**Band gap, maximum atomic spin moment, energy above the bulk and mean nearest-neighbour distance of sheets that contain nickel**

This table collects calculated band gap, maximum atomic spin moment, energy above the bulk and mean nearest-neighbour distance for 7 sheets that contain nickel, obtained with rVV10 in the unnamed code.

```
crystal,form,band gap (eV),max. spin moment of an atom (μB),energy above the bulk (J/m²),mean nearest-neighbour distance (Å)
NiPS4,2 layers,0.0,0.6,0.40,2.11
NiBr2,2 layers,0.7,1.4,0.31,2.57
VNi3Te8,single layer,0.0,1.4,0.60,2.62
CdNiCl4,single layer,1.4,1.5,0.27,2.48
NiIClO8,2 layers,0.7,1.5,0.26,1.68
FeNiI4,single layer,0.0,3.4,0.30,2.79
MnNiBr2Cl2,2 layers,0.2,4.3,0.27,2.52
```

The largest maximum atomic spin moment in the table belongs to MnNiBr2Cl2, at 4.3 μB, and the smallest to NiPS4, at 0.6 μB. Most crystals with a larger maximum atomic spin moment show a lower energy above the bulk. FeNiI4 and CdNiCl4 are one exception to this tendency: FeNiI4 has the larger maximum atomic spin moment (3.4 μB against 1.5 μB), yet its energy above the bulk is higher (0.30 J/m² against 0.27 J/m²).